## Table of density and volume per atom for crystals of three elements

12 crystals of three elements listed. Their density and volume per atom were calculated with PBE, run in CP2K 2026.2. Mean atomic mass here is a formula value, not an output of the runs.

```
crystal            mean atomic mass (u)  density (g/cm³)  volume per atom (Å³)
Sc4Te2Se (R-3m)                   73.43              5.0                  24.6
ZnSn2S3 (P-3m1)                   66.50              4.9                  22.4
TiNbMo2 (Imm2)                    83.17              8.4                  16.4
Hf2AlNi2 (P4/mbm)                100.27             10.4                  16.1
InSn2N (P6_3/mmc)                 91.56              6.9                  22.0
BaSi2O5 (C2/m)                    34.19              4.8                  11.7
Al5CoPt (Cm)                      55.56              6.4                  14.5
CdHgS2 (P-4m2)                    94.28              5.9                  26.7
WTeO6 (Fm-3m)                     50.93              5.9                  14.2
RbIn2Au4 (I4/mcm)                157.57             10.6                  24.8
Bi2SO2 (I4/mmm)                   96.40              8.6                  18.6
LiAlO2 (P4_12_12)                 16.48              2.6                  10.7
```

CdHgS2 has the largest volume per atom in the table, 26.7 Å³. LiAlO2 has the smallest, 10.7 Å³. Trend: larger volume per atom, higher mean atomic mass. It holds for most rows, not all.

Not all pairs follow. For Sc4Te2Se, volume per atom is 24.6 Å³ and mean atomic mass is 73.43 u. For Hf2AlNi2, volume per atom is 16.1 Å³ and mean atomic mass is 100.27 u. So the larger volume per atom comes with the lower mean atomic mass here. Sc4Te2Se and RbIn2Au4 barely differ in volume per atom (24.6 Å³, 24.8 Å³). In mean atomic mass they are well apart (73.43 u, 157.57 u).